Below, the densities of states at the Fermi level are listed for 7 crystals that contain copper. These values were obtained from calculations with PBE in CP2K. The crystal structures had been relaxed with PBEsol before these calculations were made. The mean atomic mass is not a result of the calculations but follows directly from the formula.

| crystal | DOS at the Fermi level (states/eV per atom) | mean atomic mass (u) |
|---|---|---|
| VNiCu (Imm2) | 0.68 | 57.73 |
| CdCu3O4 (Pm) | 0.55 | 45.88 |
| Zn3CuO4 (Cm) | 0.53 | 40.46 |
| TiCoCu2 (P4mm) | 0.47 | 58.47 |
| NiCu5Sn2 (Amm2) | 0.39 | 76.73 |
| NiCuAg4Sn2 (P-4m2) | 0.37 | 98.89 |
| CuAuPd (P2/m) | 0.33 | 122.31 |

The density of states at the Fermi level ranges from 0.33 states/eV per atom for CuAuPd to 0.68 states/eV per atom for VNiCu. The mean atomic mass and the density of states at the Fermi level broadly run in opposite directions: the crystals with a higher mean atomic mass mostly have a lower density of states at the Fermi level. An exception is seen with VNiCu and Zn3CuO4: VNiCu has the higher mean atomic mass (57.73 u against 40.46 u), yet its density of states at the Fermi level (0.68 states/eV per atom) is higher than that of Zn3CuO4 (0.53 states/eV per atom). Similar values of mean atomic mass, 57.73 u for VNiCu and 58.47 u for TiCoCu2, go here with clearly different densities of states at the Fermi level: 0.68 states/eV per atom and 0.47 states/eV per atom.